For 13 crystals of space group P-1 we collect here the volume per atom and density, obtained from calculations with PET-OMat-S in UPET 0.3.1.

| crystal | volume per atom (Å³) | density (g/cm³) |
|---|---|---|
| WMo3 | 15.9 | 12.33 |
| CrCoPt2O4 | 11.1 | 10.58 |
| ReSb4 | 27.1 | 8.26 |
| Pb5TeS4 | 28.7 | 7.49 |
| CuWO4 | 11.8 | 7.29 |
| FeCuPt2F12 | 13.5 | 5.66 |
| Sc2AlGaN4 | 10.4 | 4.83 |
| Na2LiNi3O6 | 9.7 | 4.62 |
| Li2CuMo2O8 | 11.2 | 4.54 |
| LiMn2CuO4 | 12.1 | 4.20 |
| Mn4Al11 | 14.0 | 4.07 |
| ScAlBr4Cl2 | 26.7 | 3.60 |
| Na4Ag5P3 | 32.9 | 3.05 |

Knowing the density of a crystal here tells us little about its volume per atom, since the two do not appear to be related in any clear way. The density of a crystal follows directly from two numbers: the mean atomic mass and the volume per atom. Dividing the first, in u, by the second, in Å³, and multiplying by 1.6605 gives g/cm³. In this set, no crystal exceeds Na4Ag5P3 in volume per atom (32.9 Å³), and none falls below Na2LiNi3O6 (9.7 Å³).